# Grüneisen parameter and refractive index of selected crystals of space group I4_1/amd that contain oxygen

Using PBEsol within VASP 6.6.1, we calculated the Grüneisen parameter and refractive index of 10 crystals of space group I4_1/amd that contain oxygen. The results are collected in the table.

```
crystal  Grüneisen parameter at 300 K  long-wavelength refractive index
LiInO2                            1.3                              2.10
ScPO4                             1.0                              1.96
GeO2                              0.9                              2.01
YPO4                              0.8                              1.83
CaCrO4                            0.8                              1.92
ScAsO4                            0.8                              2.06
LaPO4                             0.7                              1.85
YAsO4                             0.7                              1.91
LuNbO4                            0.7                              2.03
SnO2                              0.6                              2.05
```

Of all entries, LiInO2 shows the largest Grüneisen parameter, 1.3, whereas the Grüneisen parameter of SnO2, 0.6, is the smallest. A comparison of the Grüneisen parameter with the refractive index yields no discernible pattern across this set. For ScPO4 1.0, YPO4 0.8, LaPO4 0.7, the Grüneisen parameter decreases consistently as the varied element moves down its group.